Data on crystals of three elements: minimum direct gaps

Listed here are 10 crystals of three elements together with their minimum direct gaps, which were computed with HSE06@PBE using GPAW 26.7.0. The calculations start from structures that had already been relaxed with r2SCAN. The mean atomic mass listed in the table is not a result of the calculations but follows directly from the chemical formula.

```json
[
  {"crystal": "In3AsP2", "structure": "Imm2", "minimum direct gap (eV)": 0.860, "mean atomic mass (u)": 80.2},
  {"crystal": "MgHg2S3", "structure": "P3m1", "minimum direct gap (eV)": 1.151, "mean atomic mass (u)": 86.9},
  {"crystal": "Sn2SeS3", "structure": "Imm2", "minimum direct gap (eV)": 1.461, "mean atomic mass (u)": 68.8},
  {"crystal": "In6Br5Cl", "structure": "C2/m", "minimum direct gap (eV)": 1.530, "mean atomic mass (u)": 93.7},
  {"crystal": "Al3GaSe6", "structure": "Cm", "minimum direct gap (eV)": 1.732, "mean atomic mass (u)": 62.4},
  {"crystal": "Mg2Bi2O7", "structure": "C2/m", "minimum direct gap (eV)": 1.925, "mean atomic mass (u)": 52.6},
  {"crystal": "K2PdH4", "structure": "I4/mmm", "minimum direct gap (eV)": 3.983, "mean atomic mass (u)": 26.9},
  {"crystal": "Ba2SnO4", "structure": "I4/mmm", "minimum direct gap (eV)": 4.691, "mean atomic mass (u)": 65.3},
  {"crystal": "Si5GeN8", "structure": "Cc", "minimum direct gap (eV)": 5.880, "mean atomic mass (u)": 23.2},
  {"crystal": "ZrHfO4", "structure": "P2_12_12", "minimum direct gap (eV)": 6.377, "mean atomic mass (u)": 55.6}
]
```

In general, a larger minimum direct gap goes along with a lower mean atomic mass in this set. In6Br5Cl and In3AsP2 go against this: In6Br5Cl has the larger minimum direct gap of the two (1.530 eV against 0.860 eV), yet its mean atomic mass is higher (93.7 u against 80.2 u).